## Computed band gap, volume per atom and density for a set of crystals of space group Cm that contain oxygen

We report the band gap, volume per atom and density of 10 crystals of space group Cm that contain oxygen. Every value results from a calculation with r2SCAN+D3(BJ)-ATM in the unnamed plane-wave code.

| crystal | band gap (eV) | volume per atom (Å³) | density (g/cm³) |
|---|---|---|---|
| Hf2NbWO8 | 0.00 | 12.915 | 8.2 |
| ZrHfGe2O8 | 4.58 | 12.575 | 6.0 |
| Ti2NbWO8 | 0.00 | 11.670 | 5.9 |
| ScAlIn2O6 | 3.12 | 11.708 | 5.6 |
| In2SiGeO7 | 3.23 | 12.380 | 5.4 |
| TaNbAl2O8 | 4.15 | 11.696 | 5.4 |
| Ga2SiGeO7 | 3.63 | 10.927 | 4.9 |
| Sc2AlGaO6 | 3.46 | 10.892 | 4.3 |
| ZrTi3O8 | 3.27 | 12.566 | 4.0 |
| Al2SiGeO7 | 4.60 | 10.368 | 3.9 |

The table spans volume per atom values between 10.368 Å³, for Al2SiGeO7, and 12.915 Å³, for Hf2NbWO8. The volume per atom and the density follow a common trend: where the volume per atom is larger, the density is usually higher too.

The trend does not hold for ZrTi3O8 and Ti2NbWO8. Although the volume per atom of ZrTi3O8 is larger (12.566 Å³ against 11.670 Å³), its density is lower (4.0 g/cm³ against 5.9 g/cm³). Density equals the mean atomic mass divided by the volume per atom. With the mass in u and the volume in Å³, multiplying by 1.6605 gives the density in g/cm³.